**Crystals that contain gallium: calculated band gaps**

Calculations with CP2K at the PBE+D3(BJ) level supply the band gaps of the 7 crystals that contain gallium assembled in the table. The structures had been optimised beforehand with PBEsol, a different method from that of the present calculations. The column of mean atomic masses derives from the formulas and not from the calculations.

| crystal | band gap (eV) | mean atomic mass (u) |
|---|---|---|
| Ga4InSb3P2 (R3m) | 0.00 | 82 |
| Al2Ga2SbAs3 (R3m) | 0.00 | 67 |
| GaInP2 (Pmn2_1) | 1.02 | 62 |
| Al3Ga3Sb2P4 (Cm) | 0.84 | 55 |
| LaGaO3 (cubic perovskite) | 3.22 | 51 |
| Ga3InN4 (P3m1) | 0.74 | 48 |
| GaAlP2 (Cm) | 1.62 | 40 |

For the 3 crystals that contain antimony, the mean band gap comes to 0.28 eV, and for the remaining crystals to 1.65 eV. In most of these crystals a larger band gap is matched by a lower mean atomic mass, although this holds as a tendency rather than a rule. One pair that goes against it is GaInP2 and Ga3InN4. Although GaInP2 has the larger band gap, 1.02 eV compared with 0.74 eV, its mean atomic mass of 62 u is higher than the 48 u of Ga3InN4.